**Computed formation energy and mean nearest-neighbour distance across crystals that contain zinc**

The table below lists formation energy and mean nearest-neighbour distance for 11 crystals that contain zinc. All values were calculated with PBE in CP2K 2026.2.

| crystal | formation energy (eV/atom) | mean nearest-neighbour distance (Å) |
|---|---|---|
| CaZr2ZnO6 (P4/mmm) | -2.52 | 2.2340 |
| MgZnO2 (Cmmm) | -1.92 | 1.9831 |
| MgZn4O5 (R3m) | -1.64 | 2.0059 |
| Na2ZnGeO4 (Pmm2) | -1.42 | 2.0701 |
| Zn3CdO4 (P-43m) | -1.28 | 2.0406 |
| ZnCdRh4O8 (F-43m) | -0.85 | 2.0722 |
| Zn2SeS (R3m) | -0.79 | 2.3915 |
| ZnHgTeS (R3m) | -0.38 | 2.5795 |
| ZnGeAs2 (I-42d) | -0.18 | 2.4886 |
| Zn3Sb2 (Pn-3m) | 0.14 | 2.7688 |
| YZnTlC2 (P-4m2) | 0.87 | 2.4173 |

YZnTlC2 shows the highest formation energy in the table, at 0.87 eV/atom, while CaZr2ZnO6 shows the lowest, at -2.52 eV/atom. Crystals with a larger mean nearest-neighbour distance tend to have a higher formation energy as well. An exception appears for CaZr2ZnO6 and Zn3CdO4, where CaZr2ZnO6 has the larger mean nearest-neighbour distance (2.2340 Å against 2.0406 Å) but a lower formation energy (-2.52 eV/atom against -1.28 eV/atom). On average, the formation energy is -1.60 eV/atom for the 6 crystals that contain oxygen and -0.07 eV/atom for the others. With almost equal mean nearest-neighbour distances of 2.3915 Å and 2.4173 Å, Zn2SeS and YZnTlC2 still differ clearly in formation energy: -0.79 eV/atom against 0.87 eV/atom.